# Crystals that contain arsenic, calculated volume per atom and density

For 10 crystals that contain arsenic we calculated the volume per atom and density with PET-MAD-S 1.6 in UPET 0.3.1. The values are set out in the following table. Mean atomic masses are taken from the formulae rather than from the calculations.

| crystal | volume per atom (Å³) | density (g/cm³) | mean atomic mass (u) |
|---|---|---|---|
| ScVAlAs (Pm) | 16.648 | 4.9 | 49 |
| ZnBePb2As4 (I-4) | 24.977 | 6.6 | 99 |
| Al5Ga3As8 (Cm) | 22.885 | 4.3 | 59 |
| B6As2PN3 (P31m) | 9.440 | 4.2 | 24 |
| Zn2AsI (P-6m2) | 22.589 | 6.1 | 83 |
| K2CuAs (Cmcm) | 27.748 | 3.2 | 54 |
| BeCuAs (P6_3/mmc) | 14.496 | 5.6 | 49 |
| B2SbAs (R3m) | 15.867 | 5.7 | 55 |
| Hg2AsCl (R3m) | 30.363 | 7.0 | 128 |
| In3BAs4 (Cm) | 24.122 | 5.6 | 82 |

Hg2AsCl shows the highest density in the table, at 7.0 g/cm³, whilst K2CuAs shows the lowest, at 3.2 g/cm³. There is a general tendency for the density to be higher where the mean atomic mass is higher.

Al5Ga3As8 and BeCuAs are an exception: the mean atomic mass of Al5Ga3As8 is higher (59 u against 49 u), but its density of 4.3 g/cm³ is lower than that of BeCuAs (5.6 g/cm³). Al5Ga3As8 is the less dense of the two despite its heavier atoms, because they take up more room: 22.885 Å³ per atom against 14.496 Å³ for BeCuAs. Although the mean atomic mass of K2CuAs (54 u) is close to that of B2SbAs (55 u), their densities differ markedly: 3.2 g/cm³ against 5.7 g/cm³.